I ran SCAN calculations in GPAW 26.7.0 for 11 crystals of three elements, and the table collects the resulting band gaps. The atomic positions and cell shapes were taken from a prior PBEsol relaxation. The average atomic mass is just a consequence of the composition, so it is not an output of the calculations.

| crystal | structure | band gap (eV) | mean atomic mass (u) |
|---|---|---|---|
| Al2GaN3 | P3m1 | 3.548 | 27.6 |
| Ca2PBr | R-3m | 1.822 | 47.8 |
| ZrPtGe | half-Heusler | 1.462 | 119.6 |
| Sc2GaN3 | I4/mmm | 0.869 | 33.6 |
| Pb3SeS2 | P-3m1 | 0.445 | 127.4 |
| GaAlSb2 | R3m | 0.389 | 85.1 |
| TiTaGe2 | Immm | 0.000 | 93.5 |
| Ga2PN | R3m | 0.000 | 46.1 |
| PdSeS | Pca2_1 | 0.000 | 72.5 |
| AlCuIr | half-Heusler | 0.000 | 94.2 |
| CoRu2Si6 | Immm | 0.000 | 47.7 |

For these crystals, knowing the band gap does not help much in guessing the mean atomic mass.